**Comparing net spin moments per atom across crystals of space group R3**

For 7 crystals of space group R3, we compute the net spin moments per atom with r2SCAN, using VASP, and collect the results in the table below. The crystal structures come from an earlier relaxation with PBE+U. Unlike the other columns, the mean atomic mass is not a calculated result but follows from the formula.

```
crystal	mean atomic mass (u)	net moment per atom (μB)
Na3Li4VO6	17.4	0.000
NiP3O9	22.7	0.000
KFeP3O9	23.7	0.286
KNiP3O9	23.9	0.143
KV3NiO9	28.2	0.142
CrFe3O6	31.6	0.200
Mn3FeBi4O12	62.4	0.350
```

Most crystals follow one pattern here: the higher the mean atomic mass, the larger the net spin moment per atom. Compared with KFeP3O9, KV3NiO9 goes against the trend. It has a higher mean atomic mass, 28.2 u instead of 23.7 u, and still its net spin moment per atom of 0.142 μB is smaller than the 0.286 μB of KFeP3O9. KFeP3O9 and KNiP3O9 have nearly the same mean atomic mass (23.7 u and 23.9 u), but their net spin moments per atom differ clearly (0.286 μB and 0.143 μB). Averaged over the 3 crystals that contain iron, the net spin moment per atom is 0.279 μB. For the remaining crystals, the mean is 0.071 μB.